The following values are calculated, not measured: outward shift of the neighbours, maximum shift of a host atom and defect formation energy for 7 point defects in crystals that contain iridium, obtained with PET-OMat-S in UPET.

| crystal | crystal structure | defect | mean outward shift of neighbours (Å) | max. shift of a host atom (Å) | defect formation energy (eV) |
|---|---|---|---|---|---|
| Al2CoIr | P4/mmm | Ir-on-Co antisite, cell of 32 atoms | 0.048 | 0.048 | -0.6 |
| Mn2FeIr | Heusler | Ir-on-Fe antisite, cell of 32 atoms | 0.049 | 0.049 | -0.5 |
| Ti2PdIrSi4 | Pm | Ti-on-Ir antisite, cell of 32 atoms | 0.078 | 0.144 | -0.4 |
| Ti6Al16Ir7 | Fm-3m | Ti-on-Al antisite (13-fold site), cell of 29 atoms | 0.009 | 0.042 | -0.1 |
| IrRu | R-3m | Ru-on-Ir antisite, cell of 32 atoms | -0.009 | 0.011 | 0.1 |
| Mn3Ir | P6_3/mmc | Mn-on-Ir antisite, cell of 24 atoms | -0.034 | 0.048 | 1.2 |
| AlIr | CsCl type | Ir-on-Al antisite, cell of 32 atoms | 0.062 | 0.062 | 5.6 |

The outward shift of the neighbours and the maximum shift of a host atom broadly rise together. Crystals with a larger outward shift of the neighbours mostly also have a larger maximum shift of a host atom. This does not hold for the Ti-on-Al antisite in Ti6Al16Ir7 and the Mn-on-Ir antisite in Mn3Ir. Although the outward shift of the neighbours of the Ti-on-Al antisite in Ti6Al16Ir7 is larger (0.009 Å compared with -0.034 Å), its maximum shift of a host atom is smaller (0.042 Å compared with 0.048 Å). Only neutral defects are considered here, and the energies assume exchange of atoms with the pure elements.